The table below lists formation energies for 14 crystals that contain tungsten, calculated with r2SCAN in GPAW 26.7.0. Mean atomic mass is fixed by composition and is listed for reference, not as a result.

| crystal | formation energy (eV/atom) | mean atomic mass (u) |
|---|---|---|
| Pd2W3Si4 (C2/m) | 0.049 | 97.41 |
| ZrNbW (Imma) | -0.040 | 122.66 |
| Nb4W3Mo (Pm) | -0.057 | 127.39 |
| PtRuW2 (Pmm2) | -0.074 | 165.96 |
| TaWC2 (Pmm2) | -0.242 | 97.20 |
| Ti2WMoSi4Ge4 (C2) | -0.271 | 64.87 |
| WMoN2 (Amm2) | -0.306 | 76.95 |
| TiTaVWC2 (Pm) | -0.583 | 81.27 |
| TaWN2 (P-3m1) | -0.637 | 98.20 |
| TiVW2N2 (C222_1) | -0.704 | 82.42 |
| Ti2Ta4WC7 (Cm) | -0.740 | 77.68 |
| WSiC2O8 (Pm) | -1.215 | 30.33 |
| K2WBr6 (Fm-3m) | -1.276 | 82.38 |
| RbKWCl6 (F-43m) | -1.564 | 57.90 |

Formation energy ranges from -1.564 eV/atom for RbKWCl6 to 0.049 eV/atom for Pd2W3Si4. Sorting by formation energy roughly sorts by mean atomic mass as well, with a higher formation energy usually meaning a higher mean atomic mass. Ti2WMoSi4Ge4 and TiVW2N2 do not fit the tendency. The formation energy of Ti2WMoSi4Ge4 is higher (-0.271 eV/atom against -0.704 eV/atom), while its mean atomic mass is lower (64.87 u against 82.42 u).